Table 1 lists the basal-plane product of resistivity and mean free path, density of states near the Fermi level and basal-plane Drude plasma energy of 6 crystals that contain titanium, calculated at the PBEsol level with VASP 6.6.1.

| crystal | basal-plane product of resistivity and mean free path (×10⁻¹⁶ Ω m²) | DOS within 0.2 eV of the Fermi level (states/eV per atom) | basal-plane Drude plasma energy (eV) |
|---|---|---|---|
| HfTi2C3 (I4/mmm) | 33.236 | 0.1 | 2.8 |
| Ti2AlC (R-3m) | 12.883 | 0.4 | 4.1 |
| TiMoSi4 (P4/mmm) | 12.536 | 0.3 | 4.8 |
| HfTi2C2N (P-3m1) | 12.187 | 0.2 | 5.2 |
| TiVSi2 (R-3m) | 12.155 | 0.7 | 3.6 |
| ZrTi2Si2 (I4/mmm) | 10.651 | 0.7 | 4.2 |

- With few exceptions, the basal-plane product of resistivity and mean free path is smaller where the density of states near the Fermi level is higher.
- Exceptions do occur. Ti2AlC has a higher density of states near the Fermi level than HfTi2C2N (0.4 states/eV per atom against 0.2 states/eV per atom), yet its basal-plane product of resistivity and mean free path is larger (12.883 ×10⁻¹⁶ Ω m² against 12.187 ×10⁻¹⁶ Ω m²).
- The 3 crystals that contain carbon have a mean density of states near the Fermi level of 0.2 states/eV per atom, compared with 0.6 states/eV per atom for the rest.